For this exercise we take 12 crystals of space group R3 and tabulate their volume per atom and minimum direct gap. Every value was calculated with PBEsol, using VASP.

```
crystal,volume per atom (Å³),minimum direct gap (eV)
Hf3Si3N8,11.47,2.7
HfCd2GeO6,11.40,2.1
LiInSn2O6,11.98,2.0
Mg2TiGeO6,10.00,3.3
ScAlFe2O6,9.90,0.7
VZn2BO6,9.56,2.6
K6TaNbSe8,31.52,1.8
BaCaScNbO6,13.12,3.3
Ti2CdSnO6,12.34,1.8
SnBiPS6,21.55,0.8
Al2Ga5BiO12,10.13,2.6
YSc3O6,12.52,4.3
```

Of all the crystals listed, K6TaNbSe8 has the largest volume per atom (31.52 Å³) and VZn2BO6 the smallest (9.56 Å³). Knowing the minimum direct gap of a crystal in this table tells us little about its volume per atom. The 9 crystals that contain oxygen have a mean volume per atom of 11.22 Å³, while the others average 21.51 Å³.